### Computed values for crystals of three elements: density and elastic constant C11

The following data cover 9 crystals of three elements. Their density and elastic constant C11 were calculated with PBE, using VASP.

```
crystal   structure  density (g/cm³)  C11 (GPa)
LiHgO        P4/mmm             8.89      126.8
MgFeCo2     Heusler             6.70      185.9
Na3SI         Pm-3m             2.51       43.3
CdPb3S4        R-3m             7.05       83.0
TaVN         P4/nmm            11.61      497.5
Ca2RuH6       Fm-3m             3.31      123.0
GaIn3As4      P-43m             5.27       76.2
LiAg2Sn     Heusler             7.59       67.0
InNi4Sb       P-6m2             9.26      212.2
```

On the whole, a higher elastic constant C11 goes with a higher density. Compare Ca2RuH6 with LiAg2Sn: the elastic constant C11 is 123.0 GPa for Ca2RuH6 and 67.0 GPa for LiAg2Sn, so higher for Ca2RuH6, whereas the density of Ca2RuH6, 3.31 g/cm³, is lower than that of LiAg2Sn, 7.59 g/cm³. The elastic constant C11 ranges from 43.3 GPa for Na3SI to 497.5 GPa for TaVN.